### Point defects in crystals that contain germanium: computed maximum shift of a host atom and outward shift of the neighbours

Using LAMMPS with Tersoff, the maximum shift of a host atom and outward shift of the neighbours were calculated for 19 point defects in crystals that contain germanium, and the table below gives the values.

\begin{tabular}{lrrrr}
\hline
crystal & crystal structure & defect & max. shift of a host atom (Å) & mean outward shift of neighbours (Å) \\
\hline
Si11Ge & P-4m2 & Si vacancy (site 3 of 6), cell of 47 atoms & 0.2 & 0.216 \\
Si7Ge3 & Cm & Si vacancy (site 3 of 7), cell of 29 atoms & 0.3 & 0.212 \\
Si5Ge & C2/m & Si vacancy (site 1 of 3), cell of 35 atoms & 0.2 & 0.205 \\
Si11Ge3 & Cm & Si vacancy (site 9 of 11), cell of 55 atoms & 0.3 & 0.193 \\
SiGe2 & I-4m2 & Ge vacancy (next to 4 Si), cell of 29 atoms & 0.2 & 0.191 \\
SiGe7 & R3m & Ge vacancy (site 3 of 3), +1.6\% biaxial strain in the (111) plane, cell of 31 atoms & 0.2 & 0.183 \\
Si13Ge3 & Cm & Si vacancy (site 2 of 13), cell of 31 atoms & 0.2 & 0.174 \\
Si7Ge5 & Cm & Si vacancy (site 6 of 7), cell of 35 atoms & 0.2 & 0.150 \\
Si5Ge2 & Cm & Si vacancy (site 4 of 10), cell of 27 atoms & 0.2 & 0.146 \\
Ge & P6\_3/mmc & Ge vacancy, +1.2\% biaxial strain in the (0001) plane, cell of 35 atoms & 0.1 & 0.146 \\
Si2Ge & Pm & Ge vacancy (site 4 of 4), cell of 23 atoms & 0.2 & 0.139 \\
SiGe3 & C2/m & Ge vacancy (next to 3 Ge and 1 Si), cell of 31 atoms & 0.2 & 0.129 \\
Si5Ge3 & Amm2 & Si vacancy (next to 4 Ge), cell of 31 atoms & 0.1 & 0.121 \\
Si3Ge5 & P3m1 & Si vacancy (site 1 of 3), cell of 31 atoms & 0.1 & 0.115 \\
Si4Ge & C2/m & Ge-on-Si antisite (site 1 of 4), cell of 30 atoms & 0.0 & 0.035 \\
SiGe5 & I-4m2 & Ge-on-Si antisite, cell of 30 atoms & 0.0 & 0.034 \\
SiGe & P3m1 & Ge-on-Si antisite (site 3 of 4), cell of 32 atoms & 0.0 & 0.030 \\
Si3Ge & R3m & Si-on-Ge antisite, cell of 28 atoms & 0.0 & -0.034 \\
SiGe4 & Imma & Si-on-Ge antisite (site 4 of 4), cell of 30 atoms & 0.0 & -0.035 \\
\hline
\end{tabular}

In most cases, a crystal with a larger outward shift of the neighbours also has a larger maximum shift of a host atom. Against this trend, the Si vacancy in Si11Ge has a larger outward shift of the neighbours than the Si vacancy in Si11Ge3 (0.216 Å and 0.193 Å), but a maximum shift of a host atom that is smaller, 0.2 Å as opposed to 0.3 Å. Among these crystals, the largest outward shift of the neighbours belongs to the Si vacancy in Si11Ge (0.216 Å) and the smallest outward shift of the neighbours to the Si-on-Ge antisite in SiGe4 (-0.035 Å).